Data for crystals that contain niobium: density, mean nearest-neighbour distance and maximum zone-centre phonon frequency without LO shift

The table below lists the density, mean nearest-neighbour distance and maximum zone-centre phonon frequency without LO shift of 18 crystals that contain niobium, as I calculated them with PET-OMat-S in UPET 0.3.1. The mean atomic mass in the table is not a calculated result. It follows from the formula.

```
crystal       structure  density (g/cm³)  mean atomic mass (u)  mean nearest-neighbour distance (Å)  max. phonon at Γ, no LO shift (cm⁻¹)
TaNbAl2O8            Cm             5.19                  38.0                               1.8803                                   919
NbW2CN2           P-6m2            12.98                  83.4                               2.2050                                   641
Cs3NbAl2B3        P-62m             4.08                  64.2                               2.7270                                   565
Ta3NbC4            Pmm2            12.19                  85.5                               2.2704                                   663
HfNbNi2          P4/mmm            10.57                  97.2                               2.6905                                   197
ZrNbCN           P4/mmm             7.38                  52.5                               2.2660                                   551
NbSi4C5           I-4m2             3.91                  26.5                               1.9229                                   842
NbVIr2O8             Pm             8.04                  54.7                               1.9742                                   731
YNbO4            I4_1md             4.99                  41.0                               2.0308                                   774
TiNb2CN2           I4mm             7.02                  45.6                               2.1565                                   606
Nb3Co2NiRu6        Pmm2            10.50                  88.5                               2.6748                                   221
HfTa2NbC4          C2/m            12.23                  85.2                               2.2471                                   680
NbCo3        Cu3Au type             9.25                  67.4                               2.5770                                   245
Cs4NbBiCl12        R-3m             3.12                  69.9                               2.7753                                   343
NbMnB              Fmmm             7.59                  52.9                               2.3179                                   651
NbCrW3N5           P3m1            12.46                  76.6                               2.1522                                   633
TiNbC2           P4/mmm             6.30                  41.2                               2.2103                                   596
NbCoSi2            Pmmm             6.46                  52.0                               2.5787                                   390
```

As a rule, the maximum zone-centre phonon frequency without LO shift falls as the mean nearest-neighbour distance rises in this table, though not in every case. I note Cs3NbAl2B3 and NbCo3 as one departure from the rule. The mean nearest-neighbour distance of Cs3NbAl2B3 (2.7270 Å) is larger than that of NbCo3 (2.5770 Å), and still its maximum zone-centre phonon frequency without LO shift, 565 cm⁻¹, is higher than 245 cm⁻¹. Of the crystals listed, TaNbAl2O8 has the highest maximum zone-centre phonon frequency without LO shift (919 cm⁻¹) and HfNbNi2 the lowest maximum zone-centre phonon frequency without LO shift (197 cm⁻¹).